# Change in volume per atom and substitution energy for a set of sodium-doped crystals

Using SevenNet 0.13.0 with SevenNet-l3i5, we calculated the change in volume per atom and substitution energy of 13 sodium-doped crystals. The results are tabulated here.

```
crystal,crystal structure,defect,change in volume (%),substitution energy (eV)
KLaF4,Pmn2_1,"Na-doped, cell of 24 atoms",-2.62,0.25
ZnS,wurtzite,"Na-doped, cell of 36 atoms",2.09,0.50
Ca4AlBi,P4mm,"Na-doped, cell of 24 atoms",0.60,0.59
LiNbO2,P6_3/mmc,"Na-doped, cell of 32 atoms",2.02,0.69
Ca2Ge,I4/mmm,"Na-doped, +1.5% biaxial strain in the (001) plane, cell of 24 atoms",-0.47,0.80
InP,zinc blende,"Na-doped, cell of 32 atoms",0.47,0.91
HfMoN2,P-6m2,"Na-doped, cell of 36 atoms",-0.81,1.16
Sr2TiTaO6,P4/mmm,"Na-doped, cell of 40 atoms",-0.90,1.30
Hf2TaNbN4,P-6m2,"Na-doped, cell of 32 atoms",-0.44,2.16
Zr2Hf3Sn,Pmm2,"Na-doped, cell of 24 atoms",0.64,2.17
HfTi2N3,P-3m1,"Na-doped, cell of 24 atoms",-0.74,2.60
CaRuO3,P6_322,"Na-doped, cell of 30 atoms",0.66,3.25
Ta2O5,Cmmm,"Na-doped, cell of 28 atoms",2.72,11.67
```

Among all entries, Na-doped Ta2O5 has the highest substitution energy at 11.67 eV, while Na-doped KLaF4 has the lowest at 0.25 eV. In this set, substitution energy and change in volume per atom appear unrelated. Among the 3 crystals that contain tantalum, the mean substitution energy is 5.04 eV. For all others it is 1.29 eV.

Here the defects carry no charge, and their energies assume atoms are exchanged with the pure elements.